Current results on maximum shift of a host atom and defect formation energy for point defects in crystals that contain sodium

Below are the maximum shift of a host atom and defect formation energy for 13 point defects in crystals that contain sodium. I obtained every value from PBEsol calculations run in Quantum ESPRESSO.

| crystal | crystal structure | defect | max. shift of a host atom (Å) | defect formation energy (eV) |
|---|---|---|---|---|
| NaNbO3 | R-3 | Nb vacancy, cell of 39 atoms | 0.58 | 17.508 |
| NaLiNb2O6 | R3 | Nb vacancy (site 2 of 2), cell of 39 atoms | 0.85 | 16.271 |
| Na4LiF5 | R-3m | Na vacancy (site 1 of 2), cell of 29 atoms | 0.14 | 6.156 |
| Na2AlCoO4 | C2/m | O vacancy (next to 2 Al and 1 Co), cell of 31 atoms | 0.15 | 5.193 |
| NaBH4 | P4_2/nmc | Na vacancy, cell of 23 atoms | 0.82 | 4.276 |
| Na2SiO3 | Cmc2_1 | Na vacancy, cell of 35 atoms | 0.23 | 4.275 |
| NaCoO2 | R-3m | O vacancy, cell of 27 atoms | 0.06 | 3.700 |
| Na4SiO4 | P-1 | Na vacancy (site 1 of 4), cell of 35 atoms | 0.19 | 3.626 |
| NaNO2 | Imm2 | O vacancy, cell of 31 atoms | 0.63 | 2.975 |
| NaFeO2 | C2/m | Na vacancy, cell of 31 atoms | 0.22 | 1.647 |
| Na4Ag4Te2SeS | I4mm | Se-on-Ag antisite, cell of 24 atoms | 0.69 | 1.070 |
| NaF | rock salt | Na vacancy, cell of 31 atoms | 0.13 | 0.793 |
| NaI | rock salt | F interstitial, cell of 33 atoms | 0.53 | -1.228 |

The values of maximum shift of a host atom do not follow the defect formation energy in any obvious way. The defect formation energy of the Na vacancy in NaBH4, 4.276 eV, is close to that of the Na vacancy in Na2SiO3, 4.275 eV. The maximum shift of a host atom is not, since I get 0.82 Å and 0.23 Å. Among these results, the O vacancy in NaCoO2 has the smallest maximum shift of a host atom (0.06 Å) and the Nb vacancy in NaLiNb2O6 the largest maximum shift of a host atom (0.85 Å).